Here are 10 elemental crystals with their density and volume per atom, all calculated with PBEsol in the unnamed code.

\begin{tabular}{lrrr}
\hline
crystal & structure & density (g/cm³) & volume per atom (Å³) \\
\hline
Pt & bcc & 21.3 & 15.19 \\
Cu & bcc & 9.3 & 11.35 \\
Ge & Pm-3m & 6.4 & 18.97 \\
Cr & Fmmm & 7.4 & 11.61 \\
H & P6\_3/mmc & 0.1 & 16.09 \\
N & fcc & 3.2 & 7.22 \\
Ge & R3 & 5.8 & 20.89 \\
Ag & P6/mmm & 10.5 & 17.02 \\
I & P6/mmm & 5.4 & 39.10 \\
B & I4\_132 & 1.4 & 12.43 \\
\hline
\end{tabular}

The density ranges from 0.1 g/cm³ for H up to 21.3 g/cm³ for Pt. I see no clear relation between the volume per atom and the density in this table. Mean atomic mass divided by volume per atom gives the density. If the mass is in u and the volume in Å³, the factor 1.6605 turns it into g/cm³.